Crystals of space group P4/mmm, with calculated Fermi velocity and net spin moment per atom

Each row holds one of 14 crystals of space group P4/mmm. The columns give the Fermi velocity and net spin moment per atom, calculated with PBE in GPAW. These calculations start from structures relaxed with PBEsol.

| crystal | mean Fermi velocity (×10⁵ m/s) | net moment per atom (μB) |
|---|---|---|
| Cu2PtRh | 2.44 | 0.119 |
| TiCu2Au | 2.66 | 0.136 |
| TiAlCo2 | 2.98 | 0.197 |
| TiCo2Ag | 2.38 | 0.206 |
| NiCu | 2.98 | 0.243 |
| TiCrCN | 2.93 | 0.370 |
| ScVCu2 | 2.63 | 0.393 |
| Co2IrRu | 4.06 | 0.425 |
| NbCrN2 | 6.13 | 0.559 |
| TiTaCo2 | 2.77 | 0.584 |
| LaMnGa2 | 3.06 | 0.769 |
| LiFePt2 | 3.67 | 0.955 |
| BaMnAu2 | 4.83 | 1.046 |
| Mn2ZnAl | 3.81 | 1.248 |

The largest net spin moment per atom in the table belongs to Mn2ZnAl, at 1.248 μB. The smallest belongs to Cu2PtRh, at 0.119 μB. As a rule, a larger net spin moment per atom comes with a higher Fermi velocity. The trend is clear but not strict. ScVCu2 and TiAlCo2 form an exception. The net spin moment per atom of ScVCu2 is 0.393 μB, against 0.197 μB for TiAlCo2. The Fermi velocity of ScVCu2 is 2.63 ×10⁵ m/s, which is lower than the 2.98 ×10⁵ m/s of TiAlCo2. LaMnGa2 is a further exception. Its net spin moment per atom is larger than that of Co2IrRu, at 0.769 μB against 0.425 μB. Its Fermi velocity is nevertheless lower, at 3.06 ×10⁵ m/s against 4.06 ×10⁵ m/s. Split the table by whether the crystals contain manganese. The 3 that do have a mean net spin moment per atom of 1.021 μB. The others average 0.381 μB.